### Calculated elastic constant C11, mean nearest-neighbour distance and Drude plasma energy for elemental crystals

We report the elastic constant C11, mean nearest-neighbour distance and Drude plasma energy of 7 elemental crystals. All values were computed with PBEsol in GPAW 26.7.0.

| crystal | C11 (GPa) | mean nearest-neighbour distance (Å) | Drude plasma energy (eV) |
|---|---|---|---|
| V (bcc) | 286.8 | 2.57 | 8.3 |
| Pd (fcc) | 245.6 | 2.74 | 7.4 |
| Li (fcc) | 16.2 | 3.06 | 6.6 |
| Y (fcc) | 62.2 | 3.52 | 4.4 |
| K (fcc) | 4.3 | 4.64 | 4.3 |
| Ti (P6/mmm) | 210.3 | 2.67 | 3.3 |
| Ba (bcc) | 12.9 | 4.23 | 3.0 |

Among these crystals, the mean nearest-neighbour distance is largest for K (4.64 Å). It is smallest for V (2.57 Å). A higher elastic constant C11 usually goes with a smaller mean nearest-neighbour distance in this set. An exception appears for Pd and Ti. Their elastic constants C11 are 245.6 GPa and 210.3 GPa, so the elastic constant C11 of Pd is higher. Their mean nearest-neighbour distances are 2.74 Å and 2.67 Å, so the mean nearest-neighbour distance of Pd is larger.